## The density of states near the Fermi level and surface energy of films that contain lithium

The following table gives the calculated density of states near the Fermi level and surface energy of 18 films that contain lithium. The calculations were carried out with r2SCAN in GPAW 26.7.0.

| crystal | crystal structure | film | DOS within 0.2 eV of the Fermi level (states/eV per atom) | surface energy (J/m²) |
|---|---|---|---|---|
| LiLu2Pt(110) | Heusler | 4.8 Å | 1.075 | 1.11 |
| LiCoAs(001) | P4/nmm | 12.1 Å | 0.714 | 0.43 |
| LiRh2As(110) | Heusler | 4.1 Å | 0.641 | 1.09 |
| Li2InNi(110) | F-43m | 10.8 Å | 0.451 | 0.94 |
| LiMgPdSn(110) | F-43m | 4.5 Å | 0.424 | 0.85 |
| LiPd2Ge(110) | Heusler | 10.6 Å | 0.423 | 0.89 |
| LiGa2Ir(110) | Heusler | 8.5 Å | 0.380 | 1.06 |
| LiPd2Sn(110) | Heusler | 8.9 Å | 0.377 | 0.95 |
| LiHg(110) | CsCl type | 11.5 Å | 0.375 | 0.57 |
| Li3Ga2(0001) | R-3m | 13.8 Å | 0.364 | 1.95 |
| LiZn3(0001) | P6_3/mmc | 4.3 Å | 0.363 | 0.83 |
| LiIn(110) | CsCl type | 18.9 Å | 0.309 | 0.39 |
| LiCdPtSn(110) | F-43m | 9.2 Å | 0.306 | 0.71 |
| LiAg(110) | CsCl type | 4.4 Å | 0.300 | 0.65 |
| LiC6(10-10) | P6/mmm | 7.5 Å | 0.270 | 4.00 |
| Li2CdGe(110) | Heusler | 9.0 Å | 0.238 | 0.47 |
| Li2GaAu(110) | F-43m | 4.4 Å | 0.210 | 0.76 |
| LiMoC2(11-20) | R-3m | 6.1 Å | 0.190 | 0.91 |

Of all entries, the density of states near the Fermi level of LiLu2Pt(110) is the highest, with 1.075 states/eV per atom. The density of states near the Fermi level of LiMoC2(11-20) is the lowest, with 0.190 states/eV per atom. For these crystals, knowledge of the surface energy gives no clear indication of the density of states near the Fermi level. The comparison of LiLu2Pt(110) with LiRh2As(110) is instructive. With a surface energy of 1.11 J/m² and 1.09 J/m², respectively, the two are almost alike in this respect, but their densities of states near the Fermi level of 1.075 states/eV per atom and 0.641 states/eV per atom are clearly distinct.